### Results for films with (110) faces: surface energy and work function

The values in this table were calculated, not taken from elsewhere: surface energy and work function for 9 films with (110) faces, from PBEsol runs in GPAW.

\begin{tabular}{lrrrr}
\hline
crystal & crystal structure & film & surface energy (J/m²) & work function (eV) \\
\hline
In4Cu(110) & Ccce & 8.2 Å & 0.675 & 4.0 \\
LiAl(110) & Fd-3m & 4.5 Å & 0.773 & 3.7 \\
LiMg2Pt(110) & Heusler & 11.3 Å & 1.089 & 3.9 \\
ScVSi4(110) & F222 & 4.1 Å & 1.434 & 3.8 \\
MnNi2Sn(110) & Heusler & 8.4 Å & 1.497 & 4.5 \\
LuNiSb(110) & half-Heusler & 10.9 Å & 1.536 & 3.8 \\
Al4Ni3Pt(110) & P4/mmm & 4.1 Å & 1.718 & 4.9 \\
AlFeCoNi(110) & P4mm & 6.1 Å & 2.011 & 4.8 \\
Ta2V(110) & I4/mmm & 6.7 Å & 2.595 & 4.8 \\
\hline
\end{tabular}

- The smallest work function belonged to LiAl(110) (3.7 eV) and the largest work function to Al4Ni3Pt(110) (4.9 eV).
- Crystals with a larger work function mostly had a higher surface energy as well.
- This did not hold for In4Cu(110) compared with ScVSi4(110). With a larger work function of 4.0 eV against 3.8 eV, In4Cu(110) still had a lower surface energy, 0.675 J/m² against 1.434 J/m².
- The 4 crystals that contain nickel had a mean work function of 4.5 eV, against 4.0 eV for the rest.